The table brings together 7 single layers and their effective electron mass and mean nearest-neighbour distance, every figure the result of a calculation with rSCAN, run in GPAW.

```
crystal     electron mass (mₑ)  mean nearest-neighbour distance (Å)
MoTeSe                    0.57                               2.5992
CdSnSe2                   0.32                               2.6241
CdSnTe2                   0.31                               2.8265
PbI2                      0.28                               3.2576
CdSnS2                    0.37                               2.4903
BiIO                      0.19                               2.6924
Mo3Te3Se2S                0.59                               2.5419
```

As a loose trend, the effective electron mass is smaller in those crystals whose mean nearest-neighbour distance is larger. The comparison of MoTeSe with CdSnS2 goes against the trend. With 2.5992 Å to 2.4903 Å, MoTeSe has the larger mean nearest-neighbour distance, but with 0.57 mₑ to 0.37 mₑ, its effective electron mass is the larger of the two. With a mean nearest-neighbour distance of 2.5992 Å, MoTeSe nearly matches CdSnSe2 at 2.6241 Å, yet the two part company on effective electron mass, with 0.57 mₑ and 0.32 mₑ.